## Maximum atomic spin moment and Fermi velocity: values for crystals that contain sulfur

Listed here are 8 crystals that contain sulfur with their maximum atomic spin moment and Fermi velocity. The values were calculated with PBE, using FLEUR MaX-R8.1. Structural relaxation had been carried out earlier with PBEsol.

| crystal | structure | max. spin moment of an atom (μB) | mean Fermi velocity (×10⁵ m/s) |
|---|---|---|---|
| Fe2SO | R-3m | 2.97 | 2.249 |
| Eu2TeS | P4/mmm | 6.78 | 1.432 |
| MnS | NiAs type | 3.07 | 2.768 |
| MnS | rock salt | 3.82 | 5.770 |
| Mn2TeS | R-3m | 3.67 | 2.316 |
| CdFeSO | R3m | 3.29 | 1.840 |
| NaVS2 | R-3m | 1.79 | 0.808 |
| EuS | rock salt | 6.72 | 1.623 |

At one end of the range stands Eu2TeS, with a maximum atomic spin moment of 6.78 μB. At the other stands NaVS2, with 1.79 μB. No consistent connection between the Fermi velocity and the maximum atomic spin moment can be seen among these crystals.